For this table we calculated the defect formation energy and maximum shift of a host atom of 12 point defects in crystals that contain bismuth, using PET-MAD-S 1.6 as implemented in UPET 0.3.1.

```
crystal,crystal structure,defect,defect formation energy (eV),max. shift of a host atom (Å)
CaZn2BiAs,P3m1,"Bi interstitial, cell of 31 atoms",3.0,3.37
CaAg4Bi2,R-3m,"Bi interstitial, cell of 29 atoms",1.8,1.83
BiAs,R3m,"B interstitial, cell of 33 atoms",2.7,0.93
Ag4Bi4Se7S,R3m,"Se-on-Bi antisite (next to 1 S and 5 Se), cell of 32 atoms",1.6,0.54
InBiS3,P2_1/m,"Cu interstitial, cell of 31 atoms",0.1,0.38
BiSbTe3,–,"Te vacancy (next to 2 Bi and 1 Sb), sheet, cell of 19 atoms",1.4,0.28
LiHg2Bi,Heusler,"Li-on-Hg antisite, cell of 32 atoms",-0.7,0.23
TlBi2,P6/mmm,"Bi vacancy, cell of 35 atoms",0.3,0.23
Bi5SbTe8Se,–,"Bi-on-Te antisite (site 2 of 8), sheet, cell of 30 atoms",0.7,0.17
NaBiH6,R-3,"Bi-on-Na antisite, −1.5% biaxial strain in the (0001) plane, cell of 32 atoms",1.0,0.17
BiSbSe3,–,"Bi vacancy, sheet, cell of 34 atoms",2.3,0.16
Nb6BiSb,Pm-3,"Bi-on-Nb antisite, cell of 32 atoms",2.9,0.15
```

If you compare maximum shift of a host atom with defect formation energy row by row, no consistent trend shows up. If you sort by defect formation energy, the Bi interstitial in CaZn2BiAs comes out on top with 3.0 eV, while the Li-on-Hg antisite in LiHg2Bi sits at the bottom with -0.7 eV.

For the defect energies, the defects are neutral and atoms are taken from or returned to the pure elements.